### A table of crystals of space group Imm2 with their static permittivity, electronic permittivity and formation energy

For 13 crystals of space group Imm2, the table gives the static permittivity, electronic permittivity and formation energy. These are calculated values, obtained with r2SCAN in the unnamed code. The mean atomic mass is not a result of the calculations. It follows directly from the formula of each crystal.

| crystal | static relative permittivity | electronic relative permittivity | formation energy (eV/atom) | mean atomic mass (u) |
|---|---|---|---|---|
| Mg2Zn2CdSe5 | 8.4 | 5.434 | -1.0665 | 68.66 |
| YSc2In2N5 | 48.7 | 8.354 | -1.1890 | 47.85 |
| Mg2Zn2CdS5 | 7.7 | 4.701 | -1.2178 | 45.21 |
| MgZn4S5 | 8.1 | 5.051 | -1.1237 | 44.61 |
| MgZn4S4O | 8.5 | 5.025 | -1.2684 | 43.01 |
| MgZn4S3O2 | 9.4 | 4.924 | -1.3539 | 41.40 |
| LuYAl2O6 | 26.2 | 3.915 | -3.5936 | 41.38 |
| ScGa2N3 | 11.1 | 5.882 | -0.9919 | 37.74 |
| Mg2Zn2CdO5 | 8.0 | 3.936 | -2.0042 | 37.18 |
| AlGa2N3 | 9.2 | 5.005 | -0.9681 | 34.74 |
| Mg2Zn2SiSnO8 | 12.0 | 3.628 | -2.2936 | 32.44 |
| Na5LiC6 | 7.6 | 2.586 | 0.0502 | 16.16 |
| NaLi2C3 | 7.1 | 2.776 | -0.0312 | 12.15 |

The electronic permittivity ranges from 2.586 for Na5LiC6 up to 8.354 for YSc2In2N5. If we compare two crystals, the one with the higher electronic permittivity will in most cases also have the higher mean atomic mass. ScGa2N3 and Mg2Zn2CdS5 go against the tendency. Although the electronic permittivity of ScGa2N3 is higher (5.882 versus 4.701), its mean atomic mass is lower than that of Mg2Zn2CdS5 (37.74 u versus 45.21 u). Along Mg2Zn2CdO5 3.936, Mg2Zn2CdS5 4.701, Mg2Zn2CdSe5 5.434, where a single element moves down its group, the electronic permittivity increases steadily.